### Maximum atomic spin moments across crystals of space group P4/mmm that contain nickel

The rows hold 11 crystals of space group P4/mmm that contain nickel. Their maximum atomic spin moments are calculated values, obtained with WC in FLEUR MaX-R8.1. Before these calculations, each structure was relaxed with PBEsol. Unlike the other values, mean atomic mass is taken directly from the formula.

```
crystal,max. spin moment of an atom (μB),mean atomic mass (u)
Ga2CoNi,0.3,64
Al2CoNi,0.4,43
Fe3Co2Ni,2.7,57
Fe2NiPt,2.7,91
FeCoNi6,2.8,58
Fe2Ni9Pt,2.8,70
Fe2CoNi4Pd,2.9,64
FeNi2Pd,3.0,70
Mn2Ni9Pt,3.1,69
FeNiPdPt,3.1,104
MnNi6Pt5,3.2,115
```

Maximum atomic spin moment and mean atomic mass go together, as a rule. A larger maximum atomic spin moment mostly comes with a higher mean atomic mass. Fe2CoNi4Pd breaks the tendency. With 2.9 μB, its maximum atomic spin moment is larger than the 2.7 μB of Fe2NiPt. Its mean atomic mass of 64 u is lower than the 91 u of Fe2NiPt. Fe3Co2Ni and Ga2CoNi likewise go against the tendency. With 2.7 μB, Fe3Co2Ni has the larger maximum atomic spin moment of the two. Ga2CoNi has 0.3 μB. Yet the mean atomic mass of Fe3Co2Ni, 57 u, is lower than that of Ga2CoNi, 64 u.